**The effective electron mass and minimum direct gap of crystals of space group R-3m**

For this part of the work we calculated the effective electron mass and minimum direct gap of 9 crystals of space group R-3m, using GLLB-SC as implemented in GPAW 26.7.0, and the results are collected in the table below. All calculations start from structures that had previously been relaxed with r2SCAN.

| crystal | electron mass (mₑ) | minimum direct gap (eV) |
|---|---|---|
| YCuO2 | 0.755 | 5.357 |
| ZnCN2 | 0.680 | 4.807 |
| NaTaN2 | 0.710 | 3.305 |
| CaGeN2 | 0.377 | 3.036 |
| K3Cu3As2 | 0.494 | 2.999 |
| Ge5SnN8 | 0.185 | 2.434 |
| ZnGeN2 | 0.349 | 2.077 |
| MgZnSe2 | 0.250 | 1.527 |
| TlBiSe2 | 0.155 | 0.795 |

On the whole, crystals with a larger effective electron mass also tend to have a larger minimum direct gap, although the trend is not without exceptions. Against this trend, NaTaN2 combines a larger effective electron mass than ZnCN2 (0.710 mₑ versus 0.680 mₑ) with a minimum direct gap that is smaller (3.305 eV versus 4.807 eV). Of all the entries, YCuO2 shows the largest effective electron mass, namely 0.755 mₑ, and TlBiSe2 the smallest, namely 0.155 mₑ. Taking the mean effective electron mass separately, we obtain 0.304 mₑ for the 3 crystals that contain germanium and 0.507 mₑ for all others.